Here you find 11 crystals of space group I-4 that contain selenium with their formation energy, effective hole mass and lattice parameter a, all calculated with HSE06 using VASP.

```
crystal,formation energy (eV/atom),hole mass (mₑ),a (Å)
Na2AlBSe4,-0.87,0.503,6.444
NaAl2AgSe4,-0.97,1.453,6.235
InCdAgSiSe4,-0.31,0.705,6.175
AlCuHg2Se4,-0.56,0.229,5.903
AlCd2CuSe4,-0.78,0.374,5.887
AlAg2BSe4,-0.46,0.739,5.869
LiCdAgSiSe4,-0.71,0.900,5.788
Ga4SiGeSe2,-0.33,0.184,5.720
Ga4Ge2SeS,-0.35,0.264,5.675
TlCu2BSe4,-0.26,0.233,5.569
Ga4SeC2S,-0.20,0.315,5.158
```

On the whole, formation energy falls as lattice parameter a rises in this table, though not in every case. Among the exceptions I count InCdAgSiSe4 and LiCdAgSiSe4. Here the crystal with the larger lattice parameter a, InCdAgSiSe4 (6.175 Å against 5.788 Å), has the higher formation energy (-0.31 eV/atom against -0.71 eV/atom). The lattice parameter a ranges from 5.158 Å for Ga4SeC2S up to 6.444 Å for Na2AlBSe4.